**Results for maximum shift of a host atom and maximum gap near the Fermi level of point defects in crystals that contain oxygen**

The maximum shift of a host atom and maximum gap near the Fermi level of 7 point defects in crystals that contain oxygen have been calculated with vdW-DF-cx, using SIESTA 5.4.2. The results are collected in the following table.

```
crystal,crystal structure,defect,max. shift of a host atom (Å),max. gap near the Fermi level (eV)
KCaCO3F,P-6m2,"Ca interstitial, cell of 29 atoms",2.8,2.312
MgZn2O3,I-4m2,"Zn vacancy, cell of 29 atoms",0.2,1.756
ZrTi2Pb3O9,Pm,"Pb vacancy (8-fold site), cell of 29 atoms",0.6,1.675
Li8PbO6,R-3,"O vacancy, cell of 29 atoms",0.5,1.180
Ba2TiPbO6,Fm-3m,"Pb-on-Ba antisite, cell of 30 atoms",0.2,1.138
Sn3PbO8,Cmmm,"O vacancy (site 2 of 3), cell of 23 atoms",0.7,0.739
LiCu3O2,R-3m,"O interstitial, cell of 25 atoms",0.6,0.585
```

No clear relation between the maximum shift of a host atom and the maximum gap near the Fermi level is seen in this table.